**Gap between filled and empty levels, change in volume per atom and substitution energy of point defects in crystals that contain oxygen from calculation**

Listed below are 6 point defects in crystals that contain oxygen with their gap between filled and empty levels, change in volume per atom and substitution energy, all calculated with PW91 in SIESTA.

```
crystal    crystal structure                      defect  gap between filled and empty levels (eV)  change in volume (%)  substitution energy (eV)
Zn2SiO4                I-42d  In-doped, cell of 28 atoms                                       0.0                 5.335                      6.54
Ba2ZrTiO6              Fm-3m  Pb-doped, cell of 40 atoms                                       2.3                −0.412                      4.47
Cd2As2O7                C2/m   N-doped, cell of 33 atoms                                       0.5                 0.148                      3.77
Na2CaOF2              P4/mmm  Ag-doped, cell of 24 atoms                                       2.3                −0.116                      2.22
ZrHf2TiO8               Pmm2   F-doped, cell of 24 atoms                                       0.3                 1.165                      0.61
WMoO6                   P4mm  Nb-doped, cell of 32 atoms                                       0.0                 0.902                     −0.96
```

In this set, knowing the substitution energy of a crystal says little about its gap between filled and empty levels. Neutral defects only, with energies for atoms exchanged with the pure elements.